## Crystals of four elements: density, volume per atom and formation energy

Below are 14 crystals of four elements. Their density, volume per atom and formation energy were calculated using PBE as implemented in VASP 6.6.1.

| crystal | structure | density (g/cm³) | volume per atom (Å³) | formation energy (eV/atom) |
|---|---|---|---|---|
| Li2H2SO | Pm | 1.551 | 11.413 | -1.0716 |
| KAg2SbS4 | I-42m | 3.941 | 26.592 | -0.3814 |
| Zn2GeSnS6 | R3 | 4.326 | 19.748 | -0.3063 |
| AlGa4InAs6 | P3m1 | 4.878 | 24.684 | -0.3269 |
| MnCdTeSe | I-4m2 | 5.055 | 30.706 | -0.3791 |
| SrCaCo2O4 | P4/mmm | 5.129 | 12.528 | -1.8402 |
| InTlCu2S4 | I-4 | 5.312 | 22.449 | -0.3534 |
| GaIn3Sb3As | Pmm2 | 5.358 | 33.096 | -0.1354 |
| GaIn5AsN5 | Cm | 6.365 | 17.148 | 0.0916 |
| Lu4Al3GaO12 | R3 | 7.652 | 11.312 | -3.0744 |
| NiPd3Si2Ge2 | Pm | 7.929 | 15.168 | -0.4345 |
| TaPb2SbO6 | Fm-3m | 8.833 | 15.286 | -1.6378 |
| HfTaMoC3 | C2/m | 12.006 | 11.328 | -0.5428 |
| Ta2W2CN3 | Fmm2 | 15.209 | 10.694 | -0.6634 |

The formation energy generally follows the volume per atom: where one is larger, the other is usually higher. The tendency does not hold for MnCdTeSe against GaIn5AsN5: the volume per atom is larger for MnCdTeSe (30.706 Å³ against 17.148 Å³), whereas its formation energy is lower (-0.3791 eV/atom against 0.0916 eV/atom). KAg2SbS4 and Zn2GeSnS6 are a further exception: KAg2SbS4 has the larger volume per atom (26.592 Å³ against 19.748 Å³), yet its formation energy is lower (-0.3814 eV/atom against -0.3063 eV/atom). The 4 crystals that contain oxygen have a mean formation energy of -1.9060 eV/atom, against -0.3432 eV/atom for the rest.